A comparison of density and minimum direct gap in crystals that contain calcium

Listed below are the density and minimum direct gap of 14 crystals that contain calcium, as obtained from calculations at the r2SCAN level with VASP.

| crystal | structure | density (g/cm³) | minimum direct gap (eV) |
|---|---|---|---|
| Ca3GeS | Pnma | 2.68 | 1.0 |
| Ca2AuBi | Heusler | 7.40 | 0.2 |
| CaHfO3 | cubic perovskite | 6.58 | 4.6 |
| CaLaAlO4 | I4mm | 5.30 | 3.9 |
| Ca5TeSe4 | I4/m | 3.88 | 2.8 |
| Sr2CaBi2 | P-3m1 | 5.41 | 0.5 |
| CaCo2O4 | Cmcm | 5.55 | 0.9 |
| CaTiN2 | P3m1 | 3.77 | 2.3 |
| CaAu2O4 | I4_1/a | 9.05 | 2.0 |
| Ca2LiReO6 | Fm-3m | 5.42 | 2.0 |
| BaCaZrHfO6 | F-43m | 6.35 | 4.0 |
| CaF2 | rutile | 2.71 | 7.5 |
| Ca3SiSe | P3m1 | 2.62 | 1.1 |
| SrCa3Zn2N4 | Amm2 | 3.88 | 1.2 |

CaF2 shows the largest minimum direct gap in the set, 7.5 eV, while the smallest minimum direct gap, 0.2 eV, is found for Ca2AuBi. No clear relation between minimum direct gap and density is apparent in this table.